For 14 crystals that contain aluminium, elastic constant C13 and Young's modulus were calculated with SevenNet-0 in SevenNet and are tabulated below. Unlike the other columns, the mean atomic mass is fixed by the formula alone.

```json
[
  {"crystal": "Y2ScAlO6", "structure": "P-6m2", "mean atomic mass (u)": 34.6, "C13 (GPa)": 122, "Young's modulus (GPa)": 174.00},
  {"crystal": "Sc2AlGaN4", "structure": "P4/mmm", "mean atomic mass (u)": 30.3, "C13 (GPa)": 115, "Young's modulus (GPa)": 344.11},
  {"crystal": "Y3AlN4", "structure": "R-3m", "mean atomic mass (u)": 43.7, "C13 (GPa)": 114, "Young's modulus (GPa)": 194.57},
  {"crystal": "Mn2Al2SiGe", "structure": "P4/nmm", "mean atomic mass (u)": 44.1, "C13 (GPa)": 107, "Young's modulus (GPa)": 60.94},
  {"crystal": "LaLuYAlO6", "structure": "R3", "mean atomic mass (u)": 52.6, "C13 (GPa)": 94, "Young's modulus (GPa)": 149.48},
  {"crystal": "Al3CoCu", "structure": "P3m1", "mean atomic mass (u)": 40.7, "C13 (GPa)": 85, "Young's modulus (GPa)": 109.81},
  {"crystal": "ZrAl8Co4", "structure": "I4/mmm", "mean atomic mass (u)": 41.8, "C13 (GPa)": 81, "Young's modulus (GPa)": 127.00},
  {"crystal": "AlInS3", "structure": "P6_3/mmc", "mean atomic mass (u)": 47.6, "C13 (GPa)": 55, "Young's modulus (GPa)": 59.94},
  {"crystal": "Al7As6P", "structure": "R3m", "mean atomic mass (u)": 47.8, "C13 (GPa)": 43, "Young's modulus (GPa)": 91.78},
  {"crystal": "AlAs", "structure": "wurtzite", "mean atomic mass (u)": 51.0, "C13 (GPa)": 38, "Young's modulus (GPa)": 87.03},
  {"crystal": "Al2SbAs", "structure": "P3m1", "mean atomic mass (u)": 62.7, "C13 (GPa)": 38, "Young's modulus (GPa)": 58.83},
  {"crystal": "Al2Ga5SbAs6", "structure": "R3m", "mean atomic mass (u)": 69.6, "C13 (GPa)": 35, "Young's modulus (GPa)": 62.51},
  {"crystal": "Al3GaSb2As2", "structure": "P3m1", "mean atomic mass (u)": 68.0, "C13 (GPa)": 35, "Young's modulus (GPa)": 55.63},
  {"crystal": "AlGa2InSb4", "structure": "R3m", "mean atomic mass (u)": 96.0, "C13 (GPa)": 30, "Young's modulus (GPa)": 38.45}
]
```

Sc2AlGaN4 has the highest Young's modulus (344.11 GPa), AlGa2InSb4 the lowest (38.45 GPa). Where the Young's modulus is higher, the elastic constant C13 is usually higher too. One departure: ZrAl8Co4 exceeds Mn2Al2SiGe in Young's modulus (127.00 GPa against 60.94 GPa), while its elastic constant C13 of 81 GPa is lower than the 107 GPa of Mn2Al2SiGe. The mean Young's modulus is 53.86 GPa for the 4 crystals that contain antimony and 139.87 GPa for all others.